In this exercise we look at 8 films that contain nitrogen. Their ionisation energy and electron affinity were calculated with PBE, using Quantum ESPRESSO, and are listed in the table. Structures were not relaxed with the method used here but earlier, with PBEsol.

| crystal | crystal structure | film | ionisation energy (eV) | electron affinity (eV) |
|---|---|---|---|---|
| GaAlN2(100) | Pmn2_1 | 9.4 Å | 5.861 | 3.40 |
| Si3N4(0001) | P6_3/m | 7.3 Å | 5.772 | 3.81 |
| Si4AsN3O2(110) | – | 9 Å, As at the surface | 5.463 | 4.58 |
| AlB2N3(100) | I-4m2 | 8.1 Å | 5.351 | 3.87 |
| InAlN2(11-20) | R3m | 9.9 Å | 5.193 | 4.27 |
| Si4SbN3O2(110) | – | 9 Å, Sb at the surface | 4.928 | 4.25 |
| Sc3AlInN5(110) | I4mm | 8.9 Å | 3.816 | 2.96 |
| HfTiRuN3(010) | Imm2 | 8.3 Å | 3.600 | 3.51 |

Sorting by ionisation energy does not bring the electron affinity into any recognisable order for this set. GaAlN2(100) has the highest ionisation energy in the table, 5.861 eV, and HfTiRuN3(010) the lowest, 3.600 eV.